**Crystals of space group I2_12_12_1, calculated formation energy, density and lattice parameter a**

For 10 crystals of space group I2_12_12_1, VASP 6.6.1 calculations at the HSE06 level give the formation energy, density and lattice parameter a shown below.

<table>
<tr><th>crystal</th><th>formation energy (eV/atom)</th><th>density (g/cm³)</th><th>a (Å)</th></tr>
<tr><td>MgGeSbAs</td><td>−0.22</td><td>4.389</td><td>6.106</td></tr>
<tr><td>MgSnSbP</td><td>−0.25</td><td>4.197</td><td>6.106</td></tr>
<tr><td>MgSnBiP</td><td>−0.17</td><td>5.262</td><td>6.069</td></tr>
<tr><td>CdSiSbAs</td><td>−0.08</td><td>5.190</td><td>6.064</td></tr>
<tr><td>MgSnAsP</td><td>−0.39</td><td>3.950</td><td>5.947</td></tr>
<tr><td>ZnSiSbP</td><td>−0.13</td><td>4.438</td><td>5.670</td></tr>
<tr><td>ZnSiAsP</td><td>−0.33</td><td>4.081</td><td>5.486</td></tr>
<tr><td>AlCuSeS</td><td>−0.89</td><td>4.144</td><td>5.466</td></tr>
<tr><td>MgZnC2N4</td><td>−0.37</td><td>2.560</td><td>5.446</td></tr>
<tr><td>CuBSeS</td><td>−0.34</td><td>4.968</td><td>5.072</td></tr>
</table>

The density is mostly higher where the formation energy is higher. Compare MgGeSbAs with CuBSeS. With −0.22 eV/atom, MgGeSbAs has the higher formation energy (against −0.34 eV/atom), yet its density of 4.389 g/cm³ is lower than the 4.968 g/cm³ of CuBSeS. Replacing one element by its heavier group neighbours raises the formation energy each time: MgSnAsP −0.39 eV/atom, MgSnSbP −0.25 eV/atom, MgSnBiP −0.17 eV/atom. Averaged over the 4 crystals that contain antimony, the formation energy is −0.17 eV/atom. Over the remaining crystals it is −0.42 eV/atom. The formation energy is highest for CdSiSbAs, at −0.08 eV/atom, and lowest for AlCuSeS, at −0.89 eV/atom.